**Density and mean nearest-neighbour distance of crystals of space group R-3m**

Below are the density and mean nearest-neighbour distance of 17 crystals of space group R-3m. None of these numbers are measured. They come from rev-vdW-DF2 calculations done in CP2K. The average atomic mass is just a consequence of the composition, so it is not an output of the calculations.

| crystal | mean atomic mass (u) | density (g/cm³) | mean nearest-neighbour distance (Å) |
|---|---|---|---|
| CaCN2 | 20 | 2.27 | 1.548 |
| LaCuO2 | 59 | 5.28 | 1.984 |
| V2WMo2C5 | 54 | 9.04 | 2.128 |
| Zr2Ti2CN3 | 42 | 6.28 | 2.206 |
| Ti2PN | 35 | 4.75 | 2.229 |
| ZrTaC2 | 74 | 10.37 | 2.259 |
| SrZrN2 | 52 | 5.83 | 2.377 |
| SiGe3 | 61 | 4.43 | 2.454 |
| CdCl2 | 61 | 3.99 | 2.680 |
| Cd2SeS | 84 | 6.26 | 2.804 |
| Bi2S3 | 103 | 6.46 | 2.822 |
| YTlS2 | 89 | 5.72 | 2.866 |
| ScTlSe2 | 102 | 6.49 | 2.869 |
| Bi2Se3 | 131 | 7.32 | 2.949 |
| CdI2 | 122 | 5.44 | 3.039 |
| PbSb2Te4 | 137 | 6.64 | 3.150 |
| Bi2Te3 | 160 | 7.38 | 3.158 |

In most cases, a crystal whose mean atomic mass is higher also has a mean nearest-neighbour distance that is larger. An example that does not fit is LaCuO2 against Ti2PN: 59 u against 35 u in mean atomic mass, but 1.984 Å against 2.229 Å in mean nearest-neighbour distance, so the mean nearest-neighbour distance of LaCuO2 is smaller. The largest mean nearest-neighbour distance in the table belongs to Bi2Te3 (3.158 Å), and the smallest to CaCN2 (1.548 Å).